**Mean nearest-neighbour distance, formation energy and band gap for a set of crystals of space group Pmm2 that contain oxygen**

For each of 7 crystals of space group Pmm2 that contain oxygen, the table lists the mean nearest-neighbour distance, formation energy and band gap. These are computed values, obtained with LDA as implemented in the unnamed code.

```
crystal    mean nearest-neighbour distance (Å)  formation energy (eV/atom)  band gap (eV)
MgSnO2                                  2.0207                     -2.0028           1.31
CaZr2PbO6                               2.0874                     -3.1462           3.29
TiSnSO2                                 2.0879                     -1.9475           0.00
SrZr2PbO6                               2.1250                     -3.1881           3.43
BaZr2PbO6                               2.1617                     -3.2084           3.39
TiSnTeO2                                2.1830                     -1.5817           0.00
CsTiSeO                                 2.2675                     -1.6731           0.00
```

If one sorts the crystals by band gap, the formation energy mostly moves the other way: a larger band gap tends to come with a lower formation energy. The tendency does not hold for SrZr2PbO6 and BaZr2PbO6. With 3.43 eV against 3.39 eV, SrZr2PbO6 has the larger band gap, but with -3.1881 eV/atom against -3.2084 eV/atom, its formation energy is higher. The 3 crystals that contain lead have a mean formation energy of -3.1809 eV/atom. For the others, the mean is -1.8013 eV/atom.

These calculations say nothing about whether all of the crystals can be made, and several of them exist only on paper.